# Computed band gap, ionisation energy and electron affinity for films with (11-20) faces that contain arsenic

The band gap, ionisation energy and electron affinity of 13 films with (11-20) faces that contain arsenic were computed with HSE06@PBE. GPAW 26.7.0 was used for all runs, and the table shows the results. All structures come from an earlier relaxation with PBEsol.

\begin{tabular}{lrrrrr}
\hline
crystal & crystal structure & film & band gap (eV) & ionisation energy (eV) & electron affinity (eV) \\
\hline
KSr2AsI2(11-20) & P-6m2 & 4.5 Å & 1.8 & 3.9 & 2.104 \\
MgCd2AsP(11-20) & P3m1 & 4.2 Å & 1.5 & 5.3 & 3.740 \\
Al2BAs3(11-20) & P3m1 & 9.5 Å & 1.1 & 5.4 & 4.217 \\
AlIn2As3(11-20) & P3m1 & 8.4 Å & 1.7 & 5.4 & 3.699 \\
AlGa2As3(11-20) & – & 8 Å, As at the surface & 1.7 & 5.5 & 3.831 \\
Al2Ga4SbAsP4(11-20) & – & 8 Å, As at the surface & 1.6 & 5.5 & 3.938 \\
Al2InAs3(11-20) & P3m1 & 8.2 Å & 1.8 & 5.6 & 3.838 \\
In3AsP2(11-20) & P3m1 & 4.2 Å & 2.3 & 5.6 & 3.335 \\
GaAs(11-20) & wurtzite & 6.0 Å & 1.4 & 5.7 & 4.244 \\
AlGaInAs3(11-20) & P3m1 & 4.1 Å & 2.3 & 5.7 & 3.369 \\
Al2InAsP2(11-20) & P3m1 & 6.0 Å & 1.1 & 5.8 & 4.699 \\
Al3AsP2(11-20) & P3m1 & 5.9 Å & 1.0 & 5.9 & 4.922 \\
GaAlAs2(11-20) & P3m1 & 4.0 Å & 2.6 & 6.1 & 3.436 \\
\hline
\end{tabular}

Crystals with a larger electron affinity mostly have a smaller band gap. An exception to the trend: GaAlAs2(11-20) has a larger electron affinity than KSr2AsI2(11-20) (3.436 eV against 2.104 eV), but a larger band gap (2.6 eV against 1.8 eV).

Likewise, Al2InAs3(11-20) and MgCd2AsP(11-20) run against the tendency. For Al2InAs3(11-20), the electron affinity is 3.838 eV and the band gap is 1.8 eV. For MgCd2AsP(11-20), the values are 3.740 eV and 1.5 eV. So Al2InAs3(11-20) has the larger electron affinity but the larger band gap. The mean electron affinity is 3.994 eV for the 9 crystals that contain aluminium, and 3.356 eV for the others. Of all crystals in the table, Al3AsP2(11-20) has the largest electron affinity and KSr2AsI2(11-20) the smallest.